## Mean nearest-neighbour distance and density of states near the Fermi level in crystals of space group R-3m that contain germanium

The mean nearest-neighbour distance and density of states near the Fermi level of 13 crystals of space group R-3m that contain germanium were calculated with r2SCAN in the unnamed plane-wave code and are tabulated below.

<table>
<tr><th>crystal</th><th>mean nearest-neighbour distance (Å)</th><th>DOS within 0.2 eV of the Fermi level (states/eV per atom)</th></tr>
<tr><td>ZrMoGe2</td><td>2.61</td><td>0.588</td></tr>
<tr><td>Mn2HgIr4Ge</td><td>2.57</td><td>0.495</td></tr>
<tr><td>Ca2Pd3Ge</td><td>2.74</td><td>0.284</td></tr>
<tr><td>ZrTaGe2</td><td>2.65</td><td>0.503</td></tr>
<tr><td>CaGe2</td><td>2.73</td><td>0.133</td></tr>
<tr><td>Ge2C3</td><td>1.79</td><td>0.176</td></tr>
<tr><td>Sc2GeSe</td><td>2.73</td><td>0.160</td></tr>
<tr><td>Ac4MgHgGe2</td><td>3.40</td><td>0.863</td></tr>
<tr><td>Sc2GeS</td><td>2.69</td><td>0.225</td></tr>
<tr><td>ZrTiGe2</td><td>2.63</td><td>0.224</td></tr>
<tr><td>Pd3GePb2</td><td>2.71</td><td>0.445</td></tr>
<tr><td>Sc2GeTe</td><td>2.80</td><td>0.138</td></tr>
<tr><td>Ac4CuHgGe2</td><td>3.30</td><td>0.876</td></tr>
</table>

Ge2C3 has the smallest mean nearest-neighbour distance (1.79 Å), and Ac4MgHgGe2 the largest (3.40 Å). Across the table, mean nearest-neighbour distance does not follow density of states near the Fermi level in any evident way.